Calculated minimum direct gaps for crystals that contain silver

For 7 crystals that contain silver, the minimum direct gaps were calculated with LDA using GPAW, and the results are collected below. Before these calculations, all structures had been relaxed with PBEsol. The mean atomic mass in the table is not a calculated result. It follows directly from the formula.

```
crystal,minimum direct gap (eV),mean atomic mass (u)
Cs3AgO (P6_3/mmc),1.500,104.52
TlAg2I3 (Cmcm),1.975,133.47
Cs2AgBiBr6 (Fm-3m),2.145,106.21
Ag6SbPS6 (R3),1.419,70.88
NaAg3S2 (Ibam),1.455,68.45
KAgH2O2 (Pma2),1.289,30.16
NbVAg2O6 (Fm-3m),0.326,45.56
```

Crystals with a larger minimum direct gap mostly have a higher mean atomic mass as well. Cs2AgBiBr6 does not fit this tendency. Its minimum direct gap is larger than that of TlAg2I3 (2.145 eV against 1.975 eV), yet its mean atomic mass is lower (106.21 u against 133.47 u). The 3 crystals that contain oxygen have a mean minimum direct gap of 1.038 eV, the others one of 1.748 eV.